### Table of formation energy, density and volume per atom: crystals that contain aluminium

I computed the formation energy, density and volume per atom for 10 crystals that contain aluminium with LDA, using VASP 6.6.1, and collect the results in the following table. The column of mean atomic mass needs no calculation, since the formula determines it.

```
crystal,structure,formation energy (eV/atom),density (g/cm³),mean atomic mass (u),volume per atom (Å³)
Al5InAs6,C222,-0.419,4.167,58,23.2
Sc3Al3In5BN12,P31m,-0.980,5.332,40,12.6
Sc3Al3Ga2In3BN12,P3,-1.080,5.098,37,11.9
Ti4AlGeC2,P-6m2,-0.847,5.021,39,13.0
AlIn3N4,Cm,-0.525,6.433,53,13.8
Al7Ni3,Im-3m,-0.496,4.317,36,14.0
AlB2P3,P3m1,-0.248,2.809,24,13.9
Al10WMo,P312,-0.214,5.109,46,14.9
YAl5N6,R3,-1.678,3.795,26,11.2
AlNi2Mo,Heusler,-0.223,8.188,60,12.2
```

The formation energy ranges from −1.678 eV/atom for YAl5N6 up to −0.214 eV/atom for Al10WMo. Crystals with a higher formation energy mostly have a larger volume per atom as well. One counterexample is AlNi2Mo compared with AlIn3N4. Its formation energy is higher (−0.223 eV/atom versus −0.525 eV/atom), while its volume per atom is smaller (12.2 Å³ versus 13.8 Å³). Split into two groups, the table gives a mean formation energy of −1.066 eV/atom for the 4 crystals that contain nitrogen and −0.408 eV/atom for all others.